Films with (0001) faces: work function, density of states near the Fermi level and net spin moment per atom

We calculated the work function, density of states near the Fermi level and net spin moment per atom of 8 films with (0001) faces. The method was PBEsol, and the program was VASP.

| crystal | crystal structure | film | work function (eV) | DOS within 0.2 eV of the Fermi level (states/eV per atom) | net moment per atom (μB) |
|---|---|---|---|---|---|
| Ti20Al9In6(0001) | – | 11 Å, In at the surface | 4.45 | 1.1 | 0.098 |
| Al2Ni9Ge(0001) | P-3m1 | 6.1 Å | 4.96 | 1.1 | 0.121 |
| Sr3MnN3(0001) | P6_3/m | 5.2 Å | 2.52 | 0.6 | 0.142 |
| Co3Mo(0001) | P6_3/mmc | 8.1 Å | 5.17 | 1.1 | 0.332 |
| Co3W(0001) | P6_3/mmc | 4.0 Å | 5.13 | 1.1 | 0.472 |
| Ni(0001) | hcp | 8.0 Å | 5.25 | 2.0 | 0.653 |
| Co(0001) | – | 12 Å, Co at the surface | 5.12 | 0.9 | 1.633 |
| FeCo2(0001) | P-3m1 | 18.2 Å | 5.16 | 1.2 | 1.905 |

The density of states near the Fermi level of Ni(0001) is the highest in this set, at 2.0 states/eV per atom. At the other end, Sr3MnN3(0001) has a density of states near the Fermi level of 0.6 states/eV per atom. There is a tendency for density of states near the Fermi level and work function to move in the same direction. Crystals with a higher density of states near the Fermi level mostly show a larger work function. Compare Ti20Al9In6(0001) with Co(0001). The density of states near the Fermi level is 1.1 states/eV per atom for Ti20Al9In6(0001) and 0.9 states/eV per atom for Co(0001). The work function, however, is 4.45 eV for Ti20Al9In6(0001) and 5.12 eV for Co(0001), so that of Ti20Al9In6(0001) is smaller.